### Computed volume per atom and density for a set of crystals of space group P4mm

This section reports the volume per atom and density of 8 crystals of space group P4mm. The values were calculated with SIESTA, using revPBE. Unlike the other columns, the mean atomic mass is obtained directly from the composition.

| crystal | volume per atom (Å³) | density (g/cm³) | mean atomic mass (u) |
|---|---|---|---|
| Hf2ZnPt | 18.57 | 13.80 | 154.36 |
| TiZn2Ni2Au | 14.13 | 9.66 | 82.16 |
| Zr2ZnPt | 19.06 | 9.65 | 110.73 |
| Ti2ZnPt | 16.00 | 9.24 | 89.05 |
| ZrTi2TaN4 | 10.77 | 8.17 | 52.99 |
| PbTiO3 | 14.60 | 6.89 | 60.61 |
| BaTiO3 | 13.69 | 5.66 | 46.64 |
| Ba2SrTi3O9 | 13.39 | 5.37 | 43.32 |

When the crystals are compared in pairs, the one with the larger volume per atom usually also has the higher mean atomic mass. This does not hold for Zr2ZnPt compared with Hf2ZnPt. With a larger volume per atom, 19.06 Å³ versus 18.57 Å³, Zr2ZnPt nonetheless has a lower mean atomic mass, 110.73 u versus 154.36 u. In Ti2ZnPt 16.00 Å³, Zr2ZnPt 19.06 Å³, Hf2ZnPt 18.57 Å³, where one element is exchanged for successive members of the same group, the volume per atom follows no consistent direction.